Layer spacing, energy above the bulk and band gap in sheets that contain indium

For 8 sheets that contain indium, the layer spacing, energy above the bulk and band gap given below were calculated with rev-vdW-DF2, using VASP 6.6.1.

```
crystal          form  layer spacing (Å)  energy above the bulk (J/m²)  band gap (eV)
GaInTeSe     2 layers              5.185                           0.4          0.672
In2BrCl      3 layers              6.136                           0.3          1.308
In2Te5       2 layers              6.777                           0.3          0.864
Ga2InSe3     2 layers              8.162                           0.3          1.050
Ga3In3Se4S2  2 layers              8.186                           0.3          1.116
VInGeC       2 layers              8.238                           0.5          0.000
In3Se2S      2 layers              8.291                           0.3          0.986
In2Te3       3 layers              9.491                           0.4          0.000
```

Crystals with a higher energy above the bulk generally have a smaller band gap.